Here are 9 crystals of two elements. Their band gaps were calculated with r2SCAN+rVV10 in the unnamed plane-wave code. Mean atomic masses are from the formulas, not from the runs.

```
crystal           band gap (eV)  mean atomic mass (u)
MgS (wurtzite)             4.12                  28.2
ZnS (R3m)                  2.72                  48.7
WO3 (P2_1/c)               2.11                  58.0
SnS (Cmcm)                 0.30                  75.4
Ti2O (CdI2 type)           0.00                  37.2
SnO (P4/nmm)               0.02                  67.4
AuI (P4_2/ncm)             1.61                 161.9
HfO2 (Pca2_1)              4.94                  70.2
ScCl (R-3m)                0.00                  40.2
```

The mean atomic mass says little about the band gap here.